# Calculated formation energy, volume per atom and density of states near the Fermi level for crystals that contain hafnium

For 13 crystals that contain hafnium, I calculated formation energy, volume per atom and density of states near the Fermi level with PBE in VASP 6.6.1, and the table collects them. Mean atomic mass in the table comes from the formula, not from the calculations.

\begin{tabular}{lrrrr}
\hline
crystal & formation energy (eV/atom) & volume per atom (Å³) & DOS within 0.2 eV of the Fermi level (states/eV per atom) & mean atomic mass (u) \\
\hline
HfAg3 (Cu3Au type) & 0.212 & 19.036 & 1.17 & 125.53 \\
ZrHfCoP (P2\_1/m) & -0.937 & 16.432 & 0.79 & 89.91 \\
ZrHfNiP (Pm) & -1.001 & 16.535 & 0.68 & 89.85 \\
Hf2Nb2C3 (I4/mmm) & -0.674 & 13.487 & 0.64 & 82.69 \\
Hf2NbMoSi4 (Pmmm) & -0.282 & 16.386 & 0.64 & 82.27 \\
HfCr2CN2 (I4/mmm) & -0.532 & 10.319 & 0.58 & 53.75 \\
Ba3Hf3Al2C2 (P-4m2) & 0.253 & 24.771 & 0.54 & 102.54 \\
Hf4CuAu (C2/m) & -0.298 & 19.738 & 0.49 & 162.41 \\
HfTiWN3 (P3m1) & -1.094 & 10.502 & 0.48 & 75.37 \\
HfTi3TaN5 (R3m) & -1.564 & 10.291 & 0.40 & 57.31 \\
ZrHf3TiN5 (Imm2) & -1.739 & 11.401 & 0.35 & 74.46 \\
ZrHfTi2Si4 (Pm) & -0.800 & 16.266 & 0.30 & 59.72 \\
ZrHf3CN3 (Amm2) & -1.613 & 12.014 & 0.28 & 85.09 \\
\hline
\end{tabular}

Of all entries, Ba3Hf3Al2C2 shows the highest formation energy, 0.253 eV/atom, and ZrHf3TiN5 the lowest, -1.739 eV/atom. Crystals with a larger volume per atom mostly have a higher formation energy as well, though not in every case. Compare ZrHfNiP with HfCr2CN2: ZrHfNiP has the larger volume per atom, 16.535 Å³ against 10.319 Å³, while its formation energy of -1.001 eV/atom is lower than the -0.532 eV/atom of HfCr2CN2. The same thing happens with ZrHfCoP and Hf2Nb2C3. Although ZrHfCoP has a larger volume per atom (16.432 Å³ vs. 13.487 Å³), its formation energy is lower, with -0.937 eV/atom for ZrHfCoP against -0.674 eV/atom for Hf2Nb2C3. Similar volume per atom doesn't guarantee similar formation energy. For HfCr2CN2 and HfTi3TaN5, the volume per atom is 10.319 Å³ and 10.291 Å³, while the formation energy is -0.532 eV/atom and -1.564 eV/atom. If you take the 5 crystals that contain nitrogen, their formation energy averages -1.308 eV/atom, while the rest come to -0.441 eV/atom.